The table lists the defect formation energy and maximum gap near the Fermi level of 11 point defects in crystals that contain scandium, calculated with PBEsol in Quantum ESPRESSO 7.5.

```
crystal     crystal structure                                             defect  defect formation energy (eV)  max. gap near the Fermi level (eV)
ScAl2BiO6                  R3                       Bi vacancy, cell of 39 atoms                          5.30                               3.543
ScAlGaInO6                 R3                Al-on-Ga antisite, cell of 40 atoms                         -2.78                               3.141
ScInCu2O4               P-3m1          O vacancy (site 1 of 2), cell of 31 atoms                          3.99                               1.415
ScInN2                   P2/m  Sc-on-In antisite (site 2 of 2), cell of 24 atoms                         -4.37                               1.244
YSc3InN5                 Imm2         Sc vacancy (site 2 of 3), cell of 29 atoms                          9.49                               1.159
ScGa2InO6                P3m1         O vacancy (next to 4 Ga), cell of 29 atoms                          4.68                               1.029
Sc5InN6                  P2/m  In-on-Sc antisite (site 2 of 3), cell of 24 atoms                          4.73                               0.939
YSc2InN4                 P2/m                 Sc-on-Y antisite, cell of 32 atoms                         -0.39                               0.733
Sc2Se3                    R-3                  Sc interstitial, cell of 41 atoms                         -2.15                               0.614
ScAlN2                 P4/mmm                       Al vacancy, cell of 31 atoms                          6.36                               0.607
Sc3In2N5                 R-3m         N vacancy (next to 6 Sc), cell of 29 atoms                          3.82                               0.560
```

The Sc-on-In antisite in ScInN2 sits at the bottom of the defect formation energy range with -4.37 eV, and the Sc vacancy in YSc3InN5 at the top with 9.49 eV. The values of defect formation energy scatter without a clear dependence on maximum gap near the Fermi level. The Sc interstitial in Sc2Se3 and the Al vacancy in ScAlN2 have nearly the same maximum gap near the Fermi level, 0.614 eV and 0.607 eV, but their defect formation energy differs clearly, -2.15 eV against 6.36 eV. Only neutral defects are considered, and the pure elements serve as the reservoir for exchanged atoms.